Table of volume per atom, Poisson's ratio, elastic constant C13 and elastic constant C11 for crystals that contain aluminium

For 8 crystals that contain aluminium, the volume per atom, Poisson's ratio, elastic constant C13 and elastic constant C11 were calculated with MACE-MPA-0+D3(BJ) in MACE and collected in the table below.

| crystal | structure | volume per atom (Å³) | Poisson's ratio | C13 (GPa) | C11 (GPa) |
|---|---|---|---|---|---|
| LuAl2GaO6 | R3 | 9.9 | 0.2945 | 114 | 359 |
| LuAl3O6 | R3 | 9.6 | 0.2754 | 104 | 379 |
| NbAlC2 | P6_3mc | 13.1 | 0.3553 | 101 | 200 |
| GaAlP2 | P-4m2 | 20.2 | 0.3028 | 75 | 161 |
| LaScAlBiO6 | R3 | 12.2 | 0.2697 | 75 | 283 |
| Al5InP6 | P31m | 21.1 | 0.3118 | 53 | 149 |
| AlGaIn3As5 | R3m | 26.2 | 0.3335 | 37 | 100 |
| GaAlSb2 | P3m1 | 28.8 | 0.3043 | 33 | 94 |

The largest volume per atom in the table belonged to GaAlSb2 (28.8 Å³), the smallest to LuAl3O6 (9.6 Å³). The order by volume per atom was the exact reverse of the order by elastic constant C11 for every crystal in the table. Of the crystals in the table, 3 contain oxygen. Their mean volume per atom was 10.6 Å³, against 21.9 Å³ for the others. Whether every crystal in this data set can be made was not shown by these calculations. Some are known only on paper.